## Comparing lattice parameter b and density across crystals of space group Pm that contain nitrogen

Below are 7 crystals of space group Pm that contain nitrogen. Their lattice parameter b and density come from calculations with PET-MAD-S 1.6+D3(BJ), run in UPET 0.3.1.

```
crystal     b (Å)  density (g/cm³)
GaIn3N4      3.43            6.829
GeSn5N8      3.37            5.892
ScAlGaInN4   3.31            5.140
Si3GeSn2N8   3.08            4.864
SiGe5N8      3.04            5.025
YScAl4N6     3.02            4.526
ZrSi4GeN8    3.00            3.940
```

For most crystals here, the lattice parameter b and the density change in the same direction. A larger lattice parameter b usually comes with a higher density. Si3GeSn2N8 and SiGe5N8 go against this tendency. Si3GeSn2N8 has the larger lattice parameter b of the two (3.08 Å and 3.04 Å), but its density of 4.864 g/cm³ is lower than that of SiGe5N8, which is 5.025 g/cm³.

GaIn3N4 has the highest density in the table, 6.829 g/cm³. At the other end, ZrSi4GeN8 has the lowest density, 3.940 g/cm³. It helps to look at a subset. Among the crystals, 3 contain silicon. Their mean density is 4.610 g/cm³, against 5.597 g/cm³ for the remaining ones.